# Table of outward shift of the neighbours and maximum shift of a host atom for indium vacancies

This table gives calculated values of the outward shift of the neighbours and maximum shift of a host atom for 9 indium vacancies, obtained with MACE-MPA-0 in MACE.

| crystal | crystal structure | defect | mean outward shift of neighbours (Å) | max. shift of a host atom (Å) |
|---|---|---|---|---|
| GaInO3 | R-3 | In vacancy, cell of 39 atoms | 0.117 | 0.248 |
| Sc3InO | Pm-3m | In vacancy, cell of 34 atoms | 0.019 | 0.027 |
| LiLaIn6 | P4/mmm | In vacancy (next to 8 In and 4 La), cell of 31 atoms | -0.007 | 0.050 |
| In4SbP3 | P3m1 | In vacancy (site 3 of 4), cell of 31 atoms | -0.157 | 0.159 |
| In3AsP2 | P3m1 | In vacancy (next to 4 P), cell of 23 atoms | -0.171 | 0.178 |
| GaIn4AsP4 | R3m | In vacancy (site 1 of 4), cell of 29 atoms | -0.220 | 0.389 |
| AlIn5Sb6 | Pmm2 | In vacancy (site 2 of 3), cell of 23 atoms | -0.371 | 0.461 |
| In6Sb5As | P-4m2 | In vacancy (site 1 of 3), cell of 23 atoms | -0.379 | 0.479 |
| GaIn2Se4 | – | In vacancy (4-fold site), sheet, cell of 27 atoms | -0.385 | 0.603 |

Sorted by outward shift of the neighbours, the crystals fall roughly into the reverse order by maximum shift of a host atom. A larger outward shift of the neighbours usually comes with a smaller maximum shift of a host atom. Compare the In vacancy in GaInO3 (outward shift of the neighbours 0.117 Å, maximum shift of a host atom 0.248 Å) with the In vacancy in LiLaIn6 (outward shift of the neighbours -0.007 Å, maximum shift of a host atom 0.050 Å). The outward shift of the neighbours is larger for the In vacancy in GaInO3, but the maximum shift of a host atom is larger, contrary to the tendency. The 3 crystals that contain gallium have a mean maximum shift of a host atom of 0.413 Å. For the others the mean is 0.226 Å. The maximum shift of a host atom is largest for the In vacancy in GaIn2Se4 (0.603 Å) and smallest for the In vacancy in Sc3InO (0.027 Å).